**Crystals of space group P4/mmm: computed density and minimum optical phonon frequency**

For 7 crystals of space group P4/mmm, the density and minimum optical phonon frequency were obtained from PET-OMat-S calculations carried out in UPET, and the results are compiled below.

```
crystal,density (g/cm³),min. optical phonon at Γ (cm⁻¹)
Mn3NiAs,5.6,-146.5
Mn4Ga5Ni,7.9,58.4
AgMo,10.3,116.8
Mn2NiAu,10.6,92.8
Cu7Ir,10.8,105.9
TiCo2W,11.1,132.2
TaCu,13.5,159.7
```

With 159.7 cm⁻¹, the minimum optical phonon frequency of TaCu is the highest in the set. The lowest minimum optical phonon frequency, -146.5 cm⁻¹, is calculated for Mn3NiAs. A broad positive correlation between density and minimum optical phonon frequency is observed, with a higher density mostly going together with a higher minimum optical phonon frequency. An exception is provided by Mn2NiAu and AgMo: Mn2NiAu has the higher density (10.6 g/cm³ against 10.3 g/cm³), yet its minimum optical phonon frequency is lower (92.8 cm⁻¹ against 116.8 cm⁻¹). A mean minimum optical phonon frequency of 1.6 cm⁻¹ is found for the 3 crystals that contain nickel, and of 128.7 cm⁻¹ for the others.

In the table, imaginary phonon frequencies are reported as negative values. Their presence shows that the structure is not stable in the given form.